Maximum atomic spin moment, formation energy and degree of spin polarisation near the Fermi level for a set of crystals that contain vanadium

The table below gives maximum atomic spin moment, formation energy and degree of spin polarisation near the Fermi level for 10 crystals that contain vanadium, calculated with r2SCAN using VASP. Keep in mind that the mean atomic mass is fixed by the formula alone and is not a calculated result.

| crystal | max. spin moment of an atom (μB) | mean atomic mass (u) | formation energy (eV/atom) | degree of spin polarisation (%) |
|---|---|---|---|---|
| SrCaZrVO6 (F-43m) | 0.961 | 36.59 | -3.266 | 100.0 |
| SrVO3 (cubic perovskite) | 1.018 | 37.31 | -3.063 | 92.9 |
| SrZrVPbO6 (F-43m) | 0.978 | 53.30 | -2.866 | 100.0 |
| VInAgF6 (F-43m) | 1.038 | 43.07 | -2.394 | 100.0 |
| VAlO3 (cubic perovskite) | 2.192 | 25.18 | -2.221 | 100.0 |
| V2MnRuO6 (R3) | 4.002 | 35.39 | -2.134 | 100.0 |
| VPb2O4 (I4/mmm) | 1.065 | 75.62 | -1.821 | 99.8 |
| ZrVSiC (R3m) | 0.773 | 45.57 | -0.528 | 3.3 |
| V6AlSn (Pm-3) | 0.377 | 56.42 | -0.132 | 41.5 |
| V3Zn (Cu3Au type) | 0.494 | 54.55 | 0.026 | 9.9 |

- The maximum atomic spin moment ranges from 0.377 μB for V6AlSn to 4.002 μB for V2MnRuO6.
- Across the table, a higher degree of spin polarisation near the Fermi level tends to go with a larger maximum atomic spin moment.
- SrCaZrVO6 and VPb2O4 are an example where the tendency fails: the degree of spin polarisation near the Fermi level of SrCaZrVO6 is higher (100.0 % against 99.8 %), and still its maximum atomic spin moment, 0.961 μB, is smaller than the 1.065 μB found for VPb2O4.
- The mean maximum atomic spin moment is 1.703 μB among the 6 crystals that contain oxygen and 0.670 μB among the others.
- V2MnRuO6 (100.0 %) and VPb2O4 (99.8 %) are close in degree of spin polarisation near the Fermi level, but their maximum atomic spin moments differ clearly, at 4.002 μB and 1.065 μB.